Shear modulus, formation energy and mean nearest-neighbour distance for a set of crystals of space group P2_1/c

The shear modulus, formation energy and mean nearest-neighbour distance of 20 crystals of space group P2_1/c are given in the table below. None of these values is measured: each was calculated with SevenNet-l3i5 in SevenNet.

```
crystal	shear modulus (GPa)	formation energy (eV/atom)	mean nearest-neighbour distance (Å)
PdPtTe4	14.36	-0.3142	2.76
CoAgBi4	6.43	0.0972	2.66
CdCoSb4	15.41	-0.0694	2.60
CoAgSb4	16.06	-0.0645	2.58
CdP4	16.29	-0.0929	2.30
BaSnO2	19.66	-1.9966	2.25
Ba2Sb2O5	21.70	-2.0543	2.14
Ca2TaBiO6	53.48	-2.4618	2.12
LiLa2TaO6	47.76	-3.1429	2.10
YNbO4	75.88	-2.9984	2.04
TaNbO4	72.56	-2.5051	2.03
NbGaO4	83.85	-2.0410	2.03
Ba2As2O5	19.36	-2.0582	2.00
NbAlO4	115.86	-2.5224	1.90
LaLuAl2O6	53.93	-3.1378	1.87
LuScAl2O6	66.05	-3.1205	1.85
YScAl2O6	62.20	-3.0872	1.85
HfSe2O6	17.63	-1.7195	1.76
RbCOF3	4.40	-2.0452	1.63
NaBO2	18.17	-2.2462	1.60
```

Of the crystals in the table, CoAgBi4 has the highest formation energy (0.0972 eV/atom) and LiLa2TaO6 has the lowest formation energy (-3.1429 eV/atom). On the whole, crystals with a higher shear modulus have a lower formation energy, although the pattern is not perfect. NbGaO4 goes against this. Its shear modulus is higher than that of LiLa2TaO6 (83.85 GPa against 47.76 GPa), yet its formation energy is higher (-2.0410 eV/atom against -3.1429 eV/atom). The 15 crystals that contain oxygen have a mean formation energy of -2.4758 eV/atom, whereas the others have a mean of -0.0888 eV/atom.

Whether each of these crystals can be made is not something this type of calculation can show, and some of them exist only on paper.